### Computed band gap, volume per atom and refractive index at 589 nm of crystals that contain silicon

This table holds calculated band gap, volume per atom and refractive index at 589 nm for 8 crystals that contain silicon. The calculations used PBEsol and were run in GPAW. I did not calculate the mean atomic mass. It comes directly from the chemical formula.

\begin{tabular}{lrrrrr}
\hline
crystal & structure & mean atomic mass (u) & band gap (eV) & volume per atom (Å³) & refractive index at 589 nm \\
\hline
SiN2 & Pa-3 & 18.70 & 5.09 & 7.3 & 2.4 \\
Sr2SiGeO6 & P4/mmm & 37.19 & 1.14 & 10.4 & 2.2 \\
Fe4Co2SiGe & P-4m2 & 55.25 & 0.00 & 11.0 & 2.9 \\
Si5SnN8 & Pm & 26.51 & 2.96 & 11.4 & 2.3 \\
WSi2 & P6\_222 & 80.00 & 0.00 & 13.4 & 5.3 \\
IrSi & Pnma & 110.15 & 0.00 & 14.1 & 3.8 \\
Nb3Si & Pm-3n & 76.70 & 0.00 & 16.2 & 3.6 \\
Mo2Si & P-31m & 73.33 & 0.00 & 17.3 & 4.4 \\
\hline
\end{tabular}

Crystals with a higher mean atomic mass mostly have a higher refractive index at 589 nm as well. Sr2SiGeO6 does not follow this: its mean atomic mass is higher than that of SiN2 (37.19 u against 18.70 u), yet its refractive index at 589 nm is lower (2.2 against 2.4). Band gaps calculated with PBEsol are usually smaller than measured ones.